## Table of maximum shift of a host atom and defect formation energy for point defects in crystals that contain silver

This exercise uses 11 point defects in crystals that contain silver. Their maximum shift of a host atom and defect formation energy come from calculations with PET-OMAD-S in UPET.

```json
[
  {"crystal": "Al3Ag", "crystal structure": "P-1", "defect": "Ag interstitial, cell of 33 atoms", "max. shift of a host atom (Å)": 1.762, "defect formation energy (eV)": 2.4},
  {"crystal": "Ag3AsS4", "crystal structure": "P-43m", "defect": "Ag interstitial, cell of 33 atoms", "max. shift of a host atom (Å)": 1.324, "defect formation energy (eV)": 0.8},
  {"crystal": "CuAgAu3Sn3", "crystal structure": "Pm", "defect": "Au vacancy (site 3 of 3), cell of 31 atoms", "max. shift of a host atom (Å)": 0.675, "defect formation energy (eV)": 1.0},
  {"crystal": "Li2In2Ag", "crystal structure": "R3m", "defect": "Li-on-In antisite (next to 4 Ag, 3 In and 7 Li), cell of 35 atoms", "max. shift of a host atom (Å)": 0.377, "defect formation energy (eV)": -0.3},
  {"crystal": "BaAg2As2", "crystal structure": "I4/mmm", "defect": "As vacancy, cell of 24 atoms", "max. shift of a host atom (Å)": 0.184, "defect formation energy (eV)": 0.9},
  {"crystal": "Al9CuAg2", "crystal structure": "P4/mmm", "defect": "B interstitial, cell of 25 atoms", "max. shift of a host atom (Å)": 0.146, "defect formation energy (eV)": 0.8},
  {"crystal": "Hf4Al6AgAu", "crystal structure": "C2/m", "defect": "Al vacancy (next to 4 Al and 2 Au), cell of 35 atoms", "max. shift of a host atom (Å)": 0.135, "defect formation energy (eV)": 2.1},
  {"crystal": "Al3CuAg2", "crystal structure": "P3m1", "defect": "Cu vacancy, cell of 23 atoms", "max. shift of a host atom (Å)": 0.101, "defect formation energy (eV)": 0.9},
  {"crystal": "Li2Ag4GeSn", "crystal structure": "R-3m", "defect": "Ag-on-Ge antisite, cell of 32 atoms", "max. shift of a host atom (Å)": 0.084, "defect formation energy (eV)": 0.2},
  {"crystal": "Ag3As", "crystal structure": "P6_3/mmc", "defect": "As vacancy, cell of 23 atoms", "max. shift of a host atom (Å)": 0.070, "defect formation energy (eV)": 1.0},
  {"crystal": "Ag", "crystal structure": "R-3m", "defect": "Ag vacancy (site 1 of 2), cell of 26 atoms", "max. shift of a host atom (Å)": 0.033, "defect formation energy (eV)": 1.0}
]
```

Of all the crystals, the Ag interstitial in Al3Ag has the highest defect formation energy. It is 2.4 eV. At the other end stands the Li-on-In antisite in Li2In2Ag, with -0.3 eV. In this table, knowing the maximum shift of a host atom does not tell us much about the defect formation energy. Take the 4 crystals that contain aluminium. Their defect formation energy is 1.6 eV on average. The remaining crystals average 0.7 eV.

We treat neutral defects only. Atoms are exchanged with the pure elements, and the energies are given on that basis.